## Results for band gap on the k-point mesh, formation energy, volume per atom and maximum atomic spin moment of crystals of four elements

For 17 crystals of four elements, the band gap on the k-point mesh, formation energy, volume per atom and maximum atomic spin moment were calculated with PBE+U using VASP, and the values are given below. A gap below 0.1 eV counts as zero.

| crystal | structure | gap on the k-point mesh (eV) | formation energy (eV/atom) | volume per atom (Å³) | max. spin moment of an atom (μB) |
|---|---|---|---|---|---|
| CsRbMn2O3 | Pnma | 0.68 | -1.63 | 24.4 | 4.42 |
| NiAgMo2O8 | C2/c | 0.27 | -1.62 | 11.8 | 1.79 |
| Mg2V2CrO8 | Cmce | 0.81 | -2.59 | 11.7 | 3.57 |
| SrV2CuF11 | I4/m | 0.00 | -2.94 | 11.6 | 1.31 |
| Na2TaFe3O8 | C2/m | 1.97 | -2.15 | 12.4 | 4.29 |
| Li3Fe4SbO8 | C2/m | 1.97 | -1.86 | 10.4 | 3.72 |
| Ba3Mn2MoO9 | P6_3/mmc | 0.00 | -2.57 | 13.9 | 4.05 |
| LiNi2AgO4 | P6_3/mmc | 0.00 | -1.07 | 11.3 | 1.47 |
| RbCoP3O9 | P-6c2 | 3.35 | -2.51 | 14.3 | 2.79 |
| KBe3NiF9 | P-6c2 | 6.38 | -3.27 | 13.3 | 1.86 |
| LiCrBiO4 | P4_322 | 0.95 | -1.85 | 13.1 | 2.03 |
| RbKV2F10 | Pmc2_1 | 2.21 | -3.16 | 16.5 | 0.99 |
| Mn3Ni4PbO12 | Im-3 | 0.00 | -1.36 | 10.2 | 3.89 |
| Fe3NiBi8O16 | C2 | 1.59 | -1.54 | 16.6 | 3.73 |
| GdLu2Al9Ni6 | P6/mmm | 0.00 | -0.64 | 15.7 | 6.93 |
| EuLu2ZnO5 | I4/mcm | 1.70 | -3.27 | 12.7 | 6.73 |
| NiCuAgO2 | Pnma | 0.00 | -0.45 | 12.8 | 1.39 |

- The smallest maximum atomic spin moment was calculated for RbKV2F10 and the largest for GdLu2Al9Ni6, with values of 0.99 μB and 6.93 μB respectively.
- The values show no evident connection between the volume per atom and the maximum atomic spin moment.
- Among the crystals, 3 contain fluorine. Their mean maximum atomic spin moment is 1.39 μB, against 3.63 μB for the remainder.